For 9 crystals of space group P-43m that contain gold, the formation energy and lattice parameter a were calculated at the PBE level using VASP 6.6.1. The results are collected in the following table. The mean atomic mass is not a result of the calculations. It follows directly from the chemical formula.

```
crystal,formation energy (eV/atom),a (Å),mean atomic mass (u)
In7Au4Sn,-0.232,6.6938,142.53
Cd4AgAu3Sb4,-0.084,6.6784,136.29
NbAu3Se4,-0.367,6.1246,124.96
Cd4Ag3AuSb4,-0.024,6.6845,121.44
CdNiAu3Se4,0.012,6.0972,119.77
Mg4CuAu3Sn4,-0.385,6.4459,102.21
Al5Ga3Au4,-0.353,6.0850,94.33
Ag3AuCl4,-0.317,6.0435,82.80
Mg4Cu3AuSn4,-0.246,6.3190,79.97
```

Of all entries, In7Au4Sn has the largest lattice parameter a (6.6938 Å) and Ag3AuCl4 the smallest (6.0435 Å). The lattice parameter a and the mean atomic mass tend to rise together: where the lattice parameter a is larger, the mean atomic mass is usually higher too. An exception: Mg4CuAu3Sn4 has a larger lattice parameter a than NbAu3Se4 (6.4459 Å and 6.1246 Å), but the mean atomic mass of Mg4CuAu3Sn4, 102.21 u, is lower than that of NbAu3Se4, 124.96 u.